Below are 7 crystals of space group F-43m. For each, the Fermi velocity, minimum optical phonon frequency and volume per atom are given. The values come from PBE calculations in CP2K 2026.2.

| crystal | mean Fermi velocity (×10⁵ m/s) | min. optical phonon at Γ (cm⁻¹) | volume per atom (Å³) |
|---|---|---|---|
| Li2AlPd | 8.399 | 194.2 | 14.3 |
| Li2GaAu | 10.379 | 124.9 | 15.2 |
| TiAlRuW | 2.848 | 29.8 | 15.3 |
| LiGaCdPt | 10.576 | 112.3 | 16.3 |
| Li2AuGe | 9.603 | 123.1 | 15.2 |
| LiGaAgPt | 9.666 | 124.1 | 15.5 |
| LiGaInPt | 10.745 | 104.3 | 16.7 |

Of all entries, LiGaInPt has the largest volume per atom: 16.7 Å³. At the other end is Li2AlPd, with 14.3 Å³. There is a negative tendency. Where the volume per atom is larger, the minimum optical phonon frequency is mostly lower. Not every pair fits. For LiGaCdPt the volume per atom is 16.3 Å³ and the minimum optical phonon frequency is 112.3 cm⁻¹. For TiAlRuW they are 15.3 Å³ and 29.8 cm⁻¹. The minimum optical phonon frequency of LiGaCdPt is higher, although its volume per atom is larger. Crystals that contain platinum: 3 entries, mean volume per atom 16.2 Å³. All others: mean volume per atom 15.0 Å³.

PBE slightly overestimates volumes as a rule. This makes densities slightly too low.